The table below lists the lattice parameter a and shear modulus of 14 crystals with the zinc-blende structure, all calculated with WC in GPAW.

| crystal | a (Å) | shear modulus (GPa) |
|---|---|---|
| HgTe | 6.5180 | 13.74 |
| MgTe | 6.4391 | 11.44 |
| GeSn | 6.1135 | 30.73 |
| InAs | 6.0800 | 26.26 |
| CdSe | 6.0759 | 15.35 |
| ZnTe | 6.0577 | 24.37 |
| SiSn | 5.9947 | 38.26 |
| InP | 5.8747 | 32.44 |
| SiGe | 5.5558 | 56.32 |
| AlP | 5.4728 | 45.73 |
| ScN | 4.8389 | 44.26 |
| TaC | 4.7980 | 82.06 |
| TiC | 4.6888 | 34.51 |
| BP | 4.5241 | 163.51 |

- Here shear modulus and lattice parameter a pull in opposite directions. Where the shear modulus is higher, the lattice parameter a is usually smaller.
- SiGe and TiC go against this trend. SiGe has the higher shear modulus (56.32 GPa against 34.51 GPa), yet its lattice parameter a is larger, at 5.5558 Å against 4.6888 Å.
- Split the table in two. The 3 crystals that contain phosphorus average 80.56 GPa in shear modulus, the others 34.30 GPa.